We calculated mean nearest-neighbour distance, lattice parameter c and density for 12 crystals of the WC type. The method was SevenNet-0, and the program was SevenNet 0.13.0. The mean atomic mass comes directly from the formula, not from the calculations.

| crystal | mean nearest-neighbour distance (Å) | c (Å) | density (g/cm³) | mean atomic mass (u) |
|---|---|---|---|---|
| MnCo | 2.4191 | 4.10 | 9.1 | 57 |
| NiPd | 2.6228 | 4.21 | 10.2 | 83 |
| CoRu | 2.5552 | 4.09 | 10.6 | 80 |
| BeAl | 2.5045 | 3.87 | 2.3 | 18 |
| CoOs | 2.5760 | 4.13 | 16.2 | 125 |
| ZrAl | 2.9876 | 4.76 | 4.9 | 59 |
| TiS | 2.4789 | 3.25 | 4.5 | 40 |
| WP | 2.4681 | 3.19 | 12.1 | 107 |
| AlSn | 2.9332 | 3.34 | 4.8 | 73 |
| MoC | 2.2052 | 2.83 | 8.5 | 54 |
| CuRh | 2.6504 | 4.30 | 10.3 | 83 |
| WN | 2.2063 | 2.91 | 15.8 | 99 |

For the lattice parameter c, MoC marks the low end of the table and ZrAl the high end. On the whole, the lattice parameter c follows the mean nearest-neighbour distance upward. AlSn and MnCo go against the tendency. The mean nearest-neighbour distance is larger for AlSn, at 2.9332 Å against 2.4191 Å. Its lattice parameter c is still smaller, at 3.34 Å against 4.10 Å.